Transverse speed of sound, mean nearest-neighbour distance and minimum optical phonon frequency of crystals that contain indium

We calculated the transverse speed of sound, mean nearest-neighbour distance and minimum optical phonon frequency of 11 crystals that contain indium with PBE+D3, using CP2K. The results are summarized in the table.

\begin{tabular}{lrrr}
\hline
crystal & transverse speed of sound (km/s) & mean nearest-neighbour distance (Å) & min. optical phonon at Γ (cm⁻¹) \\
\hline
Sr2Zn4InTl (R-3m) & 1.458 & 3.086 & 47.5 \\
In2Ag4SnSb (Pmm2) & 1.105 & 2.924 & 25.2 \\
InAlSb2 (R3m) & 2.241 & 2.724 & 38.5 \\
AlIn3SbAs3 (P3m1) & 2.181 & 2.647 & 31.0 \\
AlInBiAs (Pmm2) & 1.992 & 2.635 & 38.1 \\
AlInCu2Te4 (I-4) & 1.913 & 2.622 & 24.3 \\
Al3InSb2As2 (Pmm2) & 2.665 & 2.576 & 52.9 \\
AlIn2AsP2 (P3m1) & 2.730 & 2.488 & 40.9 \\
Ga3In2As4P (R3m) & 2.575 & 2.484 & 37.7 \\
ZnIn2S4 (I-4) & 2.241 & 2.395 & 83.7 \\
In2BP3 (I-4m2) & 2.950 & 2.321 & 50.1 \\
\hline
\end{tabular}

At 2.950 km/s, the transverse speed of sound of In2BP3 is the highest in the set. At the other end is In2Ag4SnSb, with 1.105 km/s. As a rule, the transverse speed of sound is lower where the mean nearest-neighbour distance is larger, though the trend is not strict. One exception is InAlSb2. Its mean nearest-neighbour distance of 2.724 Å is larger than the 2.622 Å of AlInCu2Te4, but its transverse speed of sound, 2.241 km/s, is higher than that of AlInCu2Te4, 1.913 km/s. A further case is Al3InSb2As2 compared with ZnIn2S4. Although Al3InSb2As2 has the larger mean nearest-neighbour distance (2.576 Å versus 2.395 Å), its transverse speed of sound is higher, at 2.665 km/s versus 2.241 km/s.